Calculations with TPSS in VASP 6.6.1 have now been completed for 14 crystals that contain indium, and the table presents the resulting minimum direct gaps. Prior to these calculations, the crystal structures had been relaxed with PBEsol. It should be stated that the mean atomic mass follows from the formula alone and is not a calculated quantity.

| crystal | mean atomic mass (u) | minimum direct gap (eV) |
|---|---|---|
| AlIn2Sb2P (Imm2) | 89 | 0.2 |
| AlGaIn2Sb4 (Pm) | 102 | 0.2 |
| Ga3In2As4P (I-4m2) | 77 | 0.4 |
| AlIn2SbP2 (I-4m2) | 73 | 0.6 |
| Al2GaInSb4 (Cm) | 91 | 0.6 |
| GaInAsP (I2_12_12_1) | 73 | 0.6 |
| Al3Ga2InSb6 (Pm) | 89 | 0.8 |
| In2Te5 (I4/m) | 124 | 0.9 |
| YSc4InN6 (Cm) | 39 | 1.2 |
| Sc3In2N5 (R-3m) | 43 | 1.3 |
| Al3GaIn2N6 (Cm) | 39 | 1.7 |
| AlGa2InP4 (I-42m) | 51 | 1.7 |
| AlGaIn2O6 (R3) | 42 | 2.4 |
| ScAl4InN6 (Cm) | 29 | 3.0 |

The 5 crystals that contain antimony have a mean minimum direct gap of 0.5 eV, compared with 1.5 eV for the others. The table shows a tendency for the minimum direct gap to decrease as the mean atomic mass increases, though not without exceptions. One departure from the trend concerns In2Te5 and Ga3In2As4P. With a mean atomic mass of 124 u, In2Te5 lies above Ga3In2As4P at 77 u, but its minimum direct gap, 0.9 eV, is larger than that of Ga3In2As4P, 0.4 eV. Another exception concerns AlGa2InP4 and YSc4InN6. With a mean atomic mass of 51 u, AlGa2InP4 exceeds YSc4InN6 (39 u) in this respect, but its minimum direct gap (1.7 eV) is larger than that of YSc4InN6 (1.2 eV).